### Iron-doped crystals: change in volume per atom and maximum gap near the Fermi level

Using VASP at the PBEsol level, we obtained the change in volume per atom and maximum gap near the Fermi level of 17 iron-doped crystals, as listed below.

| crystal | crystal structure | defect | change in volume (%) | max. gap near the Fermi level (eV) |
|---|---|---|---|---|
| InAlN2 | P3m1 | Fe-doped, +1.6% biaxial strain in the (0001) plane, cell of 36 atoms | 0.06 | 0.69 |
| Sr2TiO4 | I4/mmm | Fe-doped, cell of 35 atoms | -1.59 | 0.70 |
| HfTiNi2O6 | R3 | Fe-doped, cell of 40 atoms | -0.58 | 0.35 |
| BaTiO3 | R3m | Fe-doped, cell of 35 atoms | -2.46 | 0.94 |
| NiWO4 | P2/c | Fe-doped, cell of 24 atoms | 1.02 | 0.29 |
| Ba2TiSnO6 | Fm-3m | Fe-doped, cell of 40 atoms | -0.37 | 0.52 |
| GeO2 | P4_2/mnm | Fe-doped, cell of 24 atoms | -0.82 | 0.44 |
| MgSe | zinc blende | Fe-doped, cell of 54 atoms | -0.63 | 1.21 |
| LaAlO3 | R-3c | Fe-doped, cell of 40 atoms | 0.05 | 1.17 |
| MgZnO2 | Pmn2_1 | Fe-doped, +1% biaxial strain in the (001) plane, cell of 32 atoms | 0.10 | 0.91 |
| SiGeO4 | C222_1 | Fe-doped, cell of 24 atoms | 1.58 | 0.89 |
| GaAlN2 | Pmn2_1 | Fe-doped, cell of 32 atoms | 0.08 | 1.01 |
| SiO2 | P6_322 | Fe-doped, cell of 36 atoms | 1.29 | 2.38 |
| PtS | P4_2/mmc | Fe-doped, cell of 32 atoms | -0.54 | 0.22 |
| Al5BN6 | R3 | Fe-doped, cell of 48 atoms | 0.31 | 1.85 |
| Cs2PtH6 | Fm-3m | Fe-doped, cell of 36 atoms | -0.75 | 1.88 |
| BaZrO3 | cubic perovskite | Fe-doped, cell of 40 atoms | -2.15 | 1.02 |

No clear relation between change in volume per atom and maximum gap near the Fermi level is apparent in this table.